We calculate the band gap and formation energy of 8 crystals that contain potassium with r2SCAN in VASP 6.6.1 and collect the values in the table below.

| crystal | band gap (eV) | formation energy (eV/atom) |
|---|---|---|
| K6Au2Si5Ge3 (Pm) | 1.0 | -0.24 |
| KNi2Sb2P2 (Immm) | 0.0 | -0.30 |
| K2Au3 (Immm) | 0.0 | -0.38 |
| K4Ag2AsP (Amm2) | 1.5 | -0.47 |
| KCu4S3 (P4/mmm) | 0.0 | -0.54 |
| KLiCdTe2 (I-4m2) | 1.9 | -1.02 |
| K2SeBr3Cl3 (R3m) | 2.3 | -1.20 |
| RbK2SbCl6 (Fm-3m) | 3.6 | -1.65 |

The formation energy peaks at -0.24 eV/atom for K6Au2Si5Ge3 and bottoms out at -1.65 eV/atom for RbK2SbCl6. The band gap and the formation energy largely move in opposite directions. Compare K6Au2Si5Ge3 with K2Au3: K6Au2Si5Ge3 has the larger band gap (1.0 eV versus 0.0 eV) but the higher formation energy (-0.24 eV/atom versus -0.38 eV/atom).